For 14 crystals of three elements, the following table gives the density of states near the Fermi level and mean nearest-neighbour distance as calculated with PBEsol in VASP.

| crystal | structure | DOS within 0.2 eV of the Fermi level (states/eV per atom) | mean nearest-neighbour distance (Å) |
|---|---|---|---|
| SrGa2H2 | P-3m1 | 0.048 | 1.864 |
| Zr3NbN4 | Pm-3m | 0.388 | 2.255 |
| VIrSi2 | Pmc2_1 | 0.498 | 2.346 |
| GePb3C2 | Imm2 | 0.160 | 2.375 |
| Ga3Sb2P5 | R3m | 0.277 | 2.431 |
| HfPt2Si | P2_1/m | 0.424 | 2.453 |
| TiTaSi4 | F222 | 0.254 | 2.531 |
| Zn3Pd3As2 | Pmm2 | 0.409 | 2.613 |
| TaHgS2 | R-3m | 0.384 | 2.667 |
| BaPd2As2 | I4/mmm | 0.431 | 2.727 |
| Cd2SeS | R-3m | 0.231 | 2.750 |
| HfTiAg3 | P4mm | 0.499 | 2.810 |
| MgAuBi | P4/nmm | 0.243 | 2.850 |
| CaCdSn2 | Amm2 | 0.392 | 3.013 |

In this table, the mean nearest-neighbour distance does not follow the density of states near the Fermi level in any clear way. Although Zr3NbN4 and CaCdSn2 share almost the same density of states near the Fermi level (0.388 states/eV per atom and 0.392 states/eV per atom), their mean nearest-neighbour distance is clearly different, 2.255 Å and 3.013 Å.